**Computed minimum direct gap and electron affinity across films with (110) faces**

Using VASP 6.6.1 with PBE+D3(BJ), the minimum direct gap and electron affinity were calculated for 16 films with (110) faces, and the table below gives the values. All calculations start from structures relaxed earlier with PBEsol.

| crystal | crystal structure | film | minimum direct gap (eV) | electron affinity (eV) |
|---|---|---|---|---|
| GeO2(110) | C222_1 | 13.2 Å | 0.696 | 6.3 |
| In2AsN(110) | – | 9 Å, N at the surface | 0.169 | 4.6 |
| SiO2(110) | I-42d | 8.8 Å | 3.727 | 4.5 |
| CdSe(110) | zinc blende | 12.9 Å | 1.203 | 4.5 |
| InAs(110) | zinc blende | 12.9 Å | 0.602 | 4.2 |
| In2AsP(110) | – | 9 Å, P at the surface | 0.930 | 4.2 |
| CuCl(110) | – | 9 Å, Cl at the surface | 1.187 | 4.0 |
| GaAs(110) | zinc blende | 16.0 Å | 0.859 | 4.0 |
| GeSn(110) | zinc blende | 6.5 Å, H-capped | 1.215 | 3.6 |
| ZnCdTe2(110) | I-42d | 11.1 Å | 1.556 | 3.6 |
| BeO(110) | P4_2/mnm | 11.4 Å | 2.159 | 3.4 |
| NaI(110) | – | 11 Å, Na at the surface | 3.190 | 2.3 |
| CsI(110) | CsCl type | 15.9 Å | 3.510 | 1.4 |
| CsRbCl2(110) | P4/mmm | 6.7 Å | 4.575 | 1.1 |
| C(110) | diamond | 16.4 Å, H-capped | 1.977 | 1.0 |
| KF(110) | rock salt | 9.4 Å | 4.654 | 0.9 |

Of all the entries, GeO2(110) reaches the largest electron affinity and KF(110) the smallest electron affinity, at 6.3 eV and 0.9 eV respectively. On the whole, a larger minimum direct gap goes with a smaller electron affinity in this table. SiO2(110) and GeSn(110) run against this tendency: the minimum direct gap of SiO2(110) is larger (3.727 eV against 1.215 eV), yet its electron affinity is larger (4.5 eV against 3.6 eV).